# Data brief: work function and density of states near the Fermi level of films that contain nickel

This brief covers 9 films that contain nickel. For each, it gives work function and density of states near the Fermi level. The values come from RPBE calculations run in SIESTA. The geometries are PBEsol-relaxed.

| crystal | crystal structure | film | work function (eV) | DOS within 0.2 eV of the Fermi level (states/eV per atom) |
|---|---|---|---|---|
| SrNi2As2(101) | I4/mmm | 7.6 Å | 4.09 | 0.596 |
| Ni2AsP(010) | C2/m | 7.0 Å | 4.53 | 0.470 |
| CoNiCu(11-20) | P3m1 | 6.2 Å | 4.03 | 1.083 |
| GaNi2Bi(010) | Pmc2_1 | 6.0 Å | 3.63 | 0.636 |
| MnInNi2(110) | Heusler | 4.2 Å | 4.07 | 0.663 |
| NiSi(100) | Pnma | 5.1 Å | 4.66 | 0.782 |
| NiRu(110) | P4/mmm | 9.0 Å | 4.47 | 1.524 |
| ZrTiNiSi3(010) | Amm2 | 3.7 Å | 3.80 | 1.066 |
| NiCu(11-20) | R-3m | 6.2 Å | 4.01 | 1.025 |

In this set, the density of states near the Fermi level does not follow the work function in any clear way. No crystal here exceeds NiRu(110) in density of states near the Fermi level, at 1.524 states/eV per atom. None falls below Ni2AsP(010), at 0.470 states/eV per atom.